Here we look at 7 crystals that contain calcium. Their mean nearest-neighbour distance, band gap and maximum atomic spin moment were calculated in Quantum ESPRESSO with PBEsol, and the table below shows the results. Keep in mind that the mean atomic mass needs no calculation at all: the formula alone determines it.

| crystal | mean nearest-neighbour distance (Å) | band gap (eV) | mean atomic mass (u) | max. spin moment of an atom (μB) |
|---|---|---|---|---|
| CaRuO3 (cubic perovskite) | 2.10 | 0.0 | 37.8 | 0.89 |
| CaNi2O4 (I4_1/a) | 1.89 | 0.0 | 31.6 | 0.66 |
| CaMn2Sb2 (P-3m1) | 2.71 | 0.0 | 78.7 | 3.66 |
| Ca2TiMnO6 (P4/mmm) | 2.03 | 0.0 | 27.9 | 2.28 |
| Ca4CoNiO6 (C2/m) | 2.01 | 0.0 | 31.2 | 1.15 |
| CaFeSi2O6 (C2/c) | 1.74 | 0.2 | 24.8 | 3.40 |
| Ca2TiRuO6 (P4/mmm) | 2.07 | 0.0 | 32.5 | 0.08 |

- Of all the crystals here, CaMn2Sb2 has the largest mean nearest-neighbour distance (2.71 Å), while CaFeSi2O6 has the smallest (1.74 Å).
- There is a general tendency in the table for the mean nearest-neighbour distance to increase as the mean atomic mass increases.
- Contrary to this tendency, CaNi2O4 has a higher mean atomic mass than Ca2TiMnO6 (31.6 u against 27.9 u), while its mean nearest-neighbour distance is smaller (1.89 Å against 2.03 Å).